Crystals that contain sulfur: computed effective electron mass and band gap

The table below lists the effective electron mass and band gap of 7 crystals that contain sulfur, calculated with r2SCAN+D3(BJ)-ATM in the unnamed plane-wave code. Structural relaxation was done separately with PBE+D3(BJ), and the relaxed structures were used as input.

\begin{tabular}{lrr}
\hline
crystal & electron mass (mₑ) & band gap (eV) \\
\hline
Sb4Te3S3 (Cm) & 0.23 & 0.59 \\
Hf4PtSe2S8 (Cm) & 0.98 & 0.96 \\
ZrPtS4 (P2/c) & 1.05 & 1.09 \\
Sn3Se2S4 (P-1) & 0.36 & 1.14 \\
Ga8Se5S3 (P3m1) & 0.22 & 1.32 \\
Li3AlGa2S6 (C2) & 0.26 & 2.09 \\
Li3Al2GaS6 (C2) & 0.29 & 2.46 \\
\hline
\end{tabular}

Of all entries, ZrPtS4 has the largest effective electron mass, at 1.05 mₑ, while Ga8Se5S3 has the smallest effective electron mass, at 0.22 mₑ. In this set of crystals, effective electron mass and band gap do not appear to be related in any clear way. The 3 crystals that contain gallium have a mean effective electron mass of 0.26 mₑ. For the remaining crystals it is 0.66 mₑ.